Calculated values of energy above the bulk and band gap for 10 sheets that contain arsenic follow. Method: PBE+D3(BJ), program: VASP.

```
crystal              form  energy above the bulk (J/m²)  band gap (eV)
SiGe5AsP5        2 layers                         0.506            0.8
Sb2As2Te5Se  single layer                         0.477            0.7
BiAsTe2Se        2 layers                         0.475            0.4
Al2SbAs      single layer                         0.426            0.2
ZrAsBr       single layer                         0.399            1.7
Bi3AsSe6         2 layers                         0.398            0.4
InAsS4       single layer                         0.380            0.0
Hf2As2IBr        2 layers                         0.337            0.0
Zn2AsBr          3 layers                         0.321            0.0
SiPbAs2          2 layers                         0.282            0.0
```

As a rule, the entries with larger band gaps also show higher energies above the bulk. Compare ZrAsBr with Sb2As2Te5Se: band gap 1.7 eV and 0.7 eV, energy above the bulk 0.399 J/m² and 0.477 J/m². Here the larger band gap comes with the lower energy above the bulk.